### Values of maximum shift of a host atom and outward shift of the neighbours in point defects in crystals that contain tin

Here are 13 point defects in crystals that contain tin with their maximum shift of a host atom and outward shift of the neighbours. The values were calculated with GFN1-xTB, using tblite 0.8.0.

| crystal | crystal structure | defect | max. shift of a host atom (Å) | mean outward shift of neighbours (Å) |
|---|---|---|---|---|
| Si2Ge3Sn | P3m1 | Sn-on-Si antisite (site 1 of 2), cell of 24 atoms | 0.22 | 0.17 |
| Si2Sn | Pm | Si vacancy (site 3 of 8), cell of 23 atoms | 0.79 | -0.49 |
| SiGe6Sn3 | R3m | Sn vacancy (site 2 of 3), cell of 29 atoms | 0.39 | -0.32 |
| GeSn3 | P-4m2 | Sn-on-Ge antisite, −1.6% biaxial strain in the (001) plane, cell of 32 atoms | 0.16 | 0.16 |
| Si3Sn2 | R3m | Si vacancy (site 6 of 6), cell of 29 atoms | 0.88 | -0.67 |
| SiGe2Sn | Pmm2 | Si-on-Ge antisite (next to 2 Ge and 2 Si), cell of 32 atoms | 0.05 | -0.04 |
| Si5Sn3 | P3m1 | Si vacancy (site 4 of 5), cell of 31 atoms | 1.56 | -0.47 |
| Si3GeSn2 | Imm2 | Sn vacancy (next to 2 Si and 2 Sn), cell of 29 atoms | 0.69 | -0.57 |
| Si5Ge6Sn | Pmm2 | Si vacancy (site 1 of 3), cell of 23 atoms | 0.31 | -0.14 |
| Si4SnC5 | R3m | C-on-Si antisite (site 4 of 4), cell of 30 atoms | 0.29 | -0.27 |
| Si4Ge4SnC | Cm | Si vacancy (site 3 of 4), cell of 29 atoms | 1.92 | -0.55 |
| Si7Sn | P-4m2 | Sn-on-Si antisite (site 2 of 4), cell of 32 atoms | 0.44 | 0.21 |
| Si7GeSn2 | R3m | Ge-on-Sn antisite (next to 1 Ge and 3 Si), cell of 30 atoms | 0.47 | -0.12 |

- As a rough guide, the crystals whose outward shift of the neighbours is larger are mostly the ones whose maximum shift of a host atom is smaller.
- Compare the Si vacancy in Si5Sn3 with the Sn vacancy in Si3GeSn2: the outward shift of the neighbours is -0.47 Å for the Si vacancy in Si5Sn3 and -0.57 Å for the Sn vacancy in Si3GeSn2, so the Si vacancy in Si5Sn3 has the larger outward shift of the neighbours. Even so, its maximum shift of a host atom of 1.56 Å is larger than the 0.69 Å of the Sn vacancy in Si3GeSn2.
- Likewise, the Sn-on-Si antisite in Si7Sn has a larger outward shift of the neighbours than the Si-on-Ge antisite in SiGe2Sn (0.21 Å and -0.04 Å), but the maximum shift of a host atom of the Sn-on-Si antisite in Si7Sn is larger than that of the Si-on-Ge antisite in SiGe2Sn, with 0.44 Å against 0.05 Å.
- The outward shift of the neighbours ranges from -0.67 Å for the Si vacancy in Si3Sn2 up to 0.21 Å for the Sn-on-Si antisite in Si7Sn.